**Table of formation energy and band gap for crystals of space group Pm**

PBE+D3(BJ) calculations in SIESTA 5.4.2 give the formation energy and band gap of the 10 crystals of space group Pm listed here. The mean atomic mass is not a calculated result but follows from the formula.

| crystal | mean atomic mass (u) | formation energy (eV/atom) | band gap (eV) |
|---|---|---|---|
| Hg5PbS6 | 116.88 | -0.37 | 0.8 |
| CdHg5S6 | 108.98 | -0.42 | 0.0 |
| Al4As3P | 45.46 | -0.47 | 1.7 |
| In4As3P | 89.38 | -0.19 | 0.0 |
| GaInSeS | 73.89 | -0.60 | 0.8 |
| AlGa3In4Se4S4 | 71.22 | -0.62 | 0.8 |
| Al3GaIn4Se4S4 | 65.88 | -0.65 | 1.2 |
| Ga4As3P | 66.83 | -0.33 | 0.7 |
| InSb3Te3Se3 | 109.98 | -0.25 | 0.0 |
| Zn5CdHg2S8 | 68.56 | -0.79 | 1.2 |

At -0.19 eV/atom, the formation energy of In4As3P is the highest in the table. At -0.79 eV/atom, that of Zn5CdHg2S8 is the lowest. In most cases, the crystals with the higher formation energy have the smaller band gap. Al4As3P and AlGa3In4Se4S4 run against this: Al4As3P has the higher formation energy (-0.47 eV/atom against -0.62 eV/atom), yet its band gap is larger (1.7 eV against 0.8 eV). For the 6 crystals that contain sulfur, the mean formation energy is -0.57 eV/atom. For the rest it is -0.31 eV/atom. In the series Al4As3P -0.47 eV/atom, Ga4As3P -0.33 eV/atom, In4As3P -0.19 eV/atom, one element moves down its group and the formation energy rises at each step.